Maximum zone-centre phonon frequency without LO shift, density and minimum optical phonon frequency of crystals that contain lithium from calculation

For 11 crystals that contain lithium, the maximum zone-centre phonon frequency without LO shift, density and minimum optical phonon frequency listed here were calculated with PET-OMAD-S, using UPET. The mean atomic mass is given by the chemical formula alone and was not calculated.

| crystal | max. phonon at Γ, no LO shift (cm⁻¹) | density (g/cm³) | min. optical phonon at Γ (cm⁻¹) | mean atomic mass (u) |
|---|---|---|---|---|
| Li6MgZn (P4/mmm) | 377.3 | 1.5 | 45.35 | 16.4 |
| Li2TiMoO6 (R3) | 877.2 | 4.2 | 164.34 | 25.4 |
| LiZnN (half-Heusler) | 478.8 | 5.0 | 342.25 | 28.8 |
| Li2MgCd (F-43m) | 332.9 | 3.4 | 161.97 | 37.6 |
| Li4AsI (I4/mmm) | 339.3 | 2.9 | -59.30 | 38.3 |
| Li3W4O12 (Im-3m) | 879.7 | 6.9 | -186.59 | 49.9 |
| LiMgRhSn (F-43m) | 365.3 | 6.6 | 146.89 | 63.2 |
| Li2TaVSe6 (R3) | 334.4 | 5.9 | 45.74 | 72.0 |
| Ca4Li2PbBi (R-3m) | 249.3 | 4.4 | 50.27 | 73.8 |
| LiCuI2 (Pmn2_1) | 307.9 | 4.7 | 30.05 | 81.1 |
| LiCuAu2Se2 (P-6m2) | 294.6 | 10.5 | -68.14 | 103.7 |

Broadly, the mean atomic mass and the maximum zone-centre phonon frequency without LO shift move in opposite directions, with some exceptions. One exception is Li3W4O12: its mean atomic mass is higher than that of Li6MgZn (49.9 u against 16.4 u), yet its maximum zone-centre phonon frequency without LO shift, 879.7 cm⁻¹, is higher than that of Li6MgZn, 377.3 cm⁻¹. Between Ca4Li2PbBi and Li3W4O12 lies the full spread in maximum zone-centre phonon frequency without LO shift, from 249.3 cm⁻¹ to 879.7 cm⁻¹. By convention, an imaginary phonon frequency is reported here as a negative number. Any such entry in the table means that the structure, as given, is not stable.